# Table of mean nearest-neighbour distance, effective hole mass and minimum direct gap for crystals of space group P4/mmm

This table contains 7 crystals of space group P4/mmm with their mean nearest-neighbour distance, effective hole mass and minimum direct gap, calculated with PBEsol in CP2K.

```
crystal,mean nearest-neighbour distance (Å),hole mass (mₑ),minimum direct gap (eV)
Cs2SnPbI6,3.3873,0.064,0.6
Ba2ScTaO6,2.1647,1.565,1.2
Ca6SbPCl6,2.8375,0.372,1.8
Ca6AsPCl6,2.8263,0.400,1.9
Ba3Ti2SnO9,2.1681,1.130,1.9
Ti2Ge3SnO9,2.0857,1.396,2.0
K2HF,2.7060,1.172,3.9
```

A larger mean nearest-neighbour distance mostly goes with a smaller effective hole mass. Ba2ScTaO6 and Ti2Ge3SnO9 do not follow this tendency. The mean nearest-neighbour distance of Ba2ScTaO6 is larger (2.1647 Å vs. 2.0857 Å), yet its effective hole mass is larger than that of Ti2Ge3SnO9 (1.565 mₑ vs. 1.396 mₑ). Mean nearest-neighbour distance: maximum 3.3873 Å for Cs2SnPbI6, minimum 2.0857 Å for Ti2Ge3SnO9.

The data say nothing about whether the crystals can be prepared. Some of them are purely hypothetical.